The following table summarises calculated density and shear modulus for 6 crystals of space group Cm, obtained with PBEsol in VASP. The mean atomic mass listed in the table is obtained from the formula, not from the calculations.

| crystal | mean atomic mass (u) | density (g/cm³) | shear modulus (GPa) |
|---|---|---|---|
| YSc2InN4 | 44 | 5.9 | 117.0 |
| In2CdSnAsP3 | 79 | 5.0 | 29.7 |
| CsRbTeSe4 | 95 | 4.8 | 9.1 |
| Al3Ga3Sb2As3P | 66 | 4.5 | 38.1 |
| Ba2Mg4SbAs3 | 72 | 4.3 | 31.9 |
| Mg6BiAs3 | 58 | 4.2 | 19.9 |

- The two ends of the range in shear modulus are marked by YSc2InN4, with 117.0 GPa, and by CsRbTeSe4, with 9.1 GPa.
- In these crystals, a higher shear modulus generally goes along with a lower mean atomic mass.
- The trend does not hold for every pair. For Ba2Mg4SbAs3 the shear modulus is 31.9 GPa, higher than the 19.9 GPa of Mg6BiAs3, but the mean atomic mass of Ba2Mg4SbAs3 is 72 u, which is higher than the 58 u found for Mg6BiAs3.